The table lists 7 crystals of space group P2/c together with their formation energy, lattice parameter b and lattice parameter c, as calculated with PET-MAD-S 1.6+D3(BJ) in UPET.

```
crystal  formation energy (eV/atom)  b (Å)   c (Å)
TiBr4                         -1.56   7.60  6.3104
ZrCl4                         -2.16   7.34  6.2471
HfCl4                         -2.16   7.33  6.2239
ZrBr4                         -1.82   7.74  6.5685
HfI4                          -1.34   8.32  7.0542
TiCl4                         -1.88   7.19  5.9398
ZrI4                          -1.37   8.32  7.0670
```

Splitting the table, we find a mean formation energy of -2.07 eV/atom for the 3 crystals that contain chlorine and -1.52 eV/atom for the others. Where the formation energy is higher, the lattice parameter b is usually larger too. TiCl4 and ZrCl4 go against this. The formation energy of TiCl4 is higher (-1.88 eV/atom versus -2.16 eV/atom), but its lattice parameter b, 7.19 Å, is smaller than the 7.34 Å of ZrCl4.